Here are the band gap and effective electron mass for 13 crystals of space group I-42m. All values were calculated with mBJ, using VASP. These values were computed on structures that had already been relaxed with PBEsol.

<table>
<tr><th>crystal</th><th>band gap (eV)</th><th>electron mass (mₑ)</th></tr>
<tr><td>GaInTl2Se4</td><td>1.1</td><td>0.462</td></tr>
<tr><td>Cs2HgSnTe4</td><td>1.1</td><td>0.360</td></tr>
<tr><td>RbLaSn2O6</td><td>2.8</td><td>0.353</td></tr>
<tr><td>Cs2GaInSe4</td><td>2.8</td><td>0.474</td></tr>
<tr><td>K2GaInSe4</td><td>2.9</td><td>0.451</td></tr>
<tr><td>Rb2GaInSe4</td><td>3.0</td><td>0.464</td></tr>
<tr><td>ScHf2AgO6</td><td>3.4</td><td>2.165</td></tr>
<tr><td>ScAl2InO6</td><td>3.5</td><td>0.783</td></tr>
<tr><td>HfTiSn2O8</td><td>3.7</td><td>0.629</td></tr>
<tr><td>ScAl2GaO6</td><td>3.8</td><td>1.045</td></tr>
<tr><td>SrZrAl2O6</td><td>3.9</td><td>1.408</td></tr>
<tr><td>Zr2GeSnO8</td><td>3.9</td><td>0.592</td></tr>
<tr><td>SrZr2PbO6</td><td>4.2</td><td>0.809</td></tr>
</table>

No uniform trend of the band gap accompanies the steps down the group in K2GaInSe4 2.9 eV, Rb2GaInSe4 3.0 eV, Cs2GaInSe4 2.8 eV. Looking down the columns, the crystals with the larger band gap usually also have the larger effective electron mass. Compare Zr2GeSnO8 and ScHf2AgO6: the band gap is larger for Zr2GeSnO8 (3.9 eV, against 3.4 eV), but the effective electron mass is smaller (0.592 mₑ, against 2.165 mₑ). If you separate the 8 crystals that contain oxygen from the others, the mean band gap comes to 3.6 eV for them and 2.2 eV for the rest.